The table lists mean nearest-neighbour distance, lattice parameter c and density for 9 crystals of space group Cmmm that contain oxygen, calculated with PET-OMat-S+D3(BJ) in UPET 0.3.1.

| crystal | mean nearest-neighbour distance (Å) | c (Å) | density (g/cm³) |
|---|---|---|---|
| Ba3ZrTi2O9 | 2.16 | 4.10 | 6.07 |
| K3TaNb2O9 | 2.17 | 4.02 | 5.34 |
| Ta2O5 | 1.94 | 3.88 | 7.49 |
| HfSnO4 | 2.08 | 3.21 | 7.99 |
| NbGaO4 | 2.00 | 3.05 | 5.59 |
| ZrSiO4 | 1.85 | 2.97 | 4.89 |
| SnSiO4 | 1.84 | 2.96 | 5.80 |
| TiGeO4 | 1.92 | 2.91 | 5.07 |
| SiGeO4 | 1.81 | 2.79 | 5.23 |

The largest lattice parameter c belongs to Ba3ZrTi2O9 (4.10 Å), the smallest to SiGeO4 (2.79 Å). A larger lattice parameter c mostly goes with a larger mean nearest-neighbour distance. Compared with K3TaNb2O9, Ba3ZrTi2O9 has a larger lattice parameter c (4.10 Å, 4.02 Å) and still a smaller mean nearest-neighbour distance (2.16 Å, 2.17 Å).